Calculated volume per atom and density of crystals of two elements

The table lists the volume per atom and density of 14 crystals of two elements. All values come from calculations with PBE in VASP.

```
crystal   structure  volume per atom (Å³)  density (g/cm³)
Ta4W         I4/mmm                 17.76             17.0
RuW2         P4/nmm                 15.67             16.6
W4Ge          Im-3m                 18.85             14.2
WSn           Fd-3m                 19.26             13.0
Ni4Cu          I4/m                 11.08              8.9
Tl3Cl    Cu3Au type                 31.51              8.5
AlPd4         Im-3m                 18.05              8.3
PtS2           Pbam                 17.28              8.3
GaH          P4/mmm                 12.34              4.8
Be3Te4       P6_3/m                 27.82              4.6
Al2Cu          C2/m                 15.72              4.1
TiBr3            P1                 35.24              3.4
SiC          P6_3mc                 10.49              3.2
TiC3         P4/mmm                 16.70              2.1
```

TiBr3 shows the largest volume per atom in the table, at 35.24 Å³, while SiC shows the smallest volume per atom, at 10.49 Å³. The density and the volume per atom show no clear relation in this table. The mean atomic mass divided by the volume per atom gives the density. The factor 1.6605 converts from u per Å³ to g/cm³.